Calculations with PBE+U in VASP supply the volume per atom, band gap on the k-point mesh and net spin moment per atom of 8 crystals of four elements, which the following table sets side by side. Zero stands for any gap under 0.1 eV. The mean atomic mass does not come from the calculations. It follows directly from the chemical formula.

```
crystal	structure	volume per atom (Å³)	gap on the k-point mesh (eV)	mean atomic mass (u)	net moment per atom (μB)
Na2LiCrO3	P4_2/mnm	13.3	1.61	21.8	0.00
Na2MnP2O8	P4bm	13.2	0.81	22.4	0.23
CsFePO4	Pna2_1	18.1	3.34	40.5	0.00
VMnCd2O6	Cmcm	16.1	1.51	42.7	0.00
GdYNi2P8	I4/mmm	18.6	0.00	50.9	0.62
Ba3VMnO7	I4mm	14.3	0.00	52.5	0.33
LaGdW2N6	Amm2	13.3	0.00	74.8	0.70
La3GdCu5As8	Amm2	20.0	0.00	87.7	0.41
```

Sort the crystals by band gap on the k-point mesh, and their net spin moments per atom mostly run the other way. The mean net spin moment per atom reaches 0.58 μB in the 3 crystals that contain gadolinium and 0.11 μB in the remaining crystals.